## Computed minimum direct gap, volume per atom and density for crystals that contain lanthanum

This table gives the minimum direct gap, volume per atom and density of 9 crystals that contain lanthanum. All values were calculated with RPBE using VASP 6.6.1.

| crystal | structure | minimum direct gap (eV) | volume per atom (Å³) | density (g/cm³) |
|---|---|---|---|---|
| LaTaO4 | P-4m2 | 2.76 | 13.15 | 8.080 |
| LaLu2YO6 | P4/mmm | 2.12 | 15.20 | 7.359 |
| LaAl2BiO6 | R32 | 2.74 | 11.38 | 7.265 |
| LaFe2BiO6 | R3 | 1.05 | 13.05 | 7.071 |
| LaLuAl2O6 | R32 | 4.96 | 10.92 | 7.055 |
| LaAlO3 | I4/mcm | 3.76 | 11.38 | 6.242 |
| LaYAl2O6 | P4/mmm | 3.56 | 10.90 | 5.756 |
| LaYAl2O6 | R32 | 4.63 | 11.05 | 5.676 |
| LaScAl2O6 | R32 | 3.77 | 10.78 | 5.144 |

The volume per atom and the density mostly rise together in this table: a larger volume per atom usually goes with a higher density. For LaLu2YO6 and LaTaO4, the trend is reversed: LaLu2YO6 has the larger volume per atom of the two (15.20 Å³ and 13.15 Å³), but the density of LaLu2YO6 (7.359 g/cm³) is lower than that of LaTaO4 (8.080 g/cm³). The density of a crystal is its mean atomic mass divided by its volume per atom. For masses in u and volumes in Å³, the factor 1.6605 converts the quotient to g/cm³. In this set, the volume per atom is largest for LaLu2YO6 and smallest for LaScAl2O6.